**Silicon-doped crystals: distance to the site's neighbours and change in volume per atom**

Below are the distance to the site's neighbours and change in volume per atom of 15 silicon-doped crystals. All values come from calculations with r2SCAN in VASP.

| crystal | crystal structure | defect | mean distance to neighbours (Å) | change in volume (%) |
|---|---|---|---|---|
| LiNbO2 | P6_3/mmc | Si-doped, cell of 32 atoms | 2.57 | 13.2 |
| SnO2 | P4_2/mnm | Si-doped, cell of 24 atoms | 2.22 | 6.2 |
| Na2MgC2O6 | R-3 | Si-doped, cell of 44 atoms | 1.56 | 2.2 |
| Ga6SbAs5 | P31m | Si-doped, cell of 36 atoms | 2.41 | 0.5 |
| BP | zinc blende | Si-doped, cell of 54 atoms | 2.01 | 0.3 |
| Al2In4Sb3P3 | P3m1 | Si-doped, cell of 36 atoms | 2.64 | 0.1 |
| GaAlAs2 | R3m | Si-doped, cell of 28 atoms | 2.40 | 0.0 |
| AlIr | CsCl type | Si-doped, cell of 32 atoms | 2.55 | -0.2 |
| Al5InAs6 | Cm | Si-doped, cell of 24 atoms | 2.43 | -0.2 |
| Ga4SbAs3 | R3m | Si-doped, cell of 32 atoms | 2.39 | -0.5 |
| Cr2AlC | P6_3/mmc | Si-doped, cell of 32 atoms | 2.70 | -0.8 |
| TaCd2SbAs4 | Pmm2 | Si-doped, cell of 32 atoms | 2.60 | -0.9 |
| Ge2SnN4 | P2_1/m | Si-doped, cell of 28 atoms | 1.76 | -1.4 |
| Cu2ZnSnSe4 | I-42m | Si-doped, cell of 32 atoms | 2.33 | -2.2 |
| InAlN2 | R3m | Si-doped, cell of 28 atoms | 1.77 | -3.3 |

For these crystals, knowing the distance to the site's neighbours says little about the change in volume per atom. The change in volume per atom ranges from -3.3 % for Si-doped InAlN2 to 13.2 % for Si-doped LiNbO2. Averaged over the 3 crystals that contain oxygen, the change in volume per atom comes to 7.2 %. For the others the mean is -0.7 %.